**Calculated lattice parameter a and band gap of crystals of space group P-43m**

Calculated values of lattice parameter a and band gap are reported here for 9 crystals of space group P-43m. All calculations used optB88-vdW as implemented in SIESTA.

| crystal | a (Å) | band gap (eV) |
|---|---|---|
| Be4SeS3 | 4.93 | 2.77 |
| Al3InP4 | 5.64 | 1.81 |
| VCu3Se4 | 5.60 | 0.82 |
| Al3InAs4 | 5.86 | 1.21 |
| Al3InN4 | 4.57 | 2.55 |
| MgZn3S4 | 5.53 | 2.33 |
| AlIn3N4 | 4.91 | 0.47 |
| Mg3ZnS4 | 5.66 | 2.94 |
| Al3InSb4 | 6.34 | 0.79 |

No clear relation between band gap and lattice parameter a is seen in this table. The largest lattice parameter a in the table belongs to Al3InSb4 (6.34 Å), the smallest to Al3InN4 (4.57 Å).